# Computed band gap and effective electron mass of crystals of space group Fm-3m

For 7 crystals of space group Fm-3m we calculated the band gap and effective electron mass with LDA in VASP 6.6.1, and the results are gathered in the table below. The geometries were taken from an earlier relaxation with PBEsol. Note on the columns: the mean atomic mass follows from the formula alone and does not depend on the calculations.

```
crystal    mean atomic mass (u)  band gap (eV)  electron mass (mₑ)
K2TaNbO6                     45           1.73                0.38
BaSrZr2O6                    50           3.17                0.47
BaSrTi2O6                    42           1.72                0.54
RbK2BiCl6                    59           3.47                0.61
La2HfZnO6                    62           1.82                0.67
La2ZrZnO6                    53           1.75                0.67
Cs2PdF6                      54           2.14                3.02
```

Sorting the table by effective electron mass shows the mean atomic mass mostly rising with it, so crystals with a larger effective electron mass usually have a higher mean atomic mass. The tendency does not hold for La2ZrZnO6 and RbK2BiCl6. Although the effective electron mass of La2ZrZnO6 is larger (0.67 mₑ against 0.61 mₑ), its mean atomic mass is lower than that of RbK2BiCl6 (53 u against 59 u). The effective electron mass ranges from 0.38 mₑ for K2TaNbO6 up to 3.02 mₑ for Cs2PdF6.